## Crystals of space group I-4m2 that contain silver: shear modulus, lattice parameter a, bulk modulus and minimum optical phonon frequency

We report the shear modulus, lattice parameter a, bulk modulus and minimum optical phonon frequency of 7 crystals of space group I-4m2 that contain silver, calculated at the PET-MAD-S 1.6 level with UPET.

```
crystal	shear modulus (GPa)	a (Å)	bulk modulus (GPa)	min. optical phonon at Γ (cm⁻¹)
In2AgBiSe2	12.7	4.46	42.71	27
LaGa3Ag	37.2	4.35	75.54	39
InCuAg2	17.8	4.16	90.27	95
AlCuAg2	22.6	3.91	104.33	106
TiGaAgRu	46.3	3.77	162.34	131
TiAlAgRu	40.4	3.74	159.75	137
TiCuAgRu	44.3	3.63	158.31	121
```

Among all entries, TiAlAgRu has the highest minimum optical phonon frequency at 137 cm⁻¹, while In2AgBiSe2 has the lowest at 27 cm⁻¹. A higher minimum optical phonon frequency mostly goes with a higher bulk modulus, though not in every case. For TiAlAgRu and TiGaAgRu, the trend is reversed: 137 cm⁻¹ against 131 cm⁻¹ in minimum optical phonon frequency, but 159.75 GPa against 162.34 GPa in bulk modulus, so the bulk modulus of TiAlAgRu is lower. A mean minimum optical phonon frequency of 130 cm⁻¹ is found for the 3 crystals that contain titanium. The remaining crystals average 67 cm⁻¹. Whether each of these crystals can be synthesised is not settled by such calculations. Some of them exist only on paper.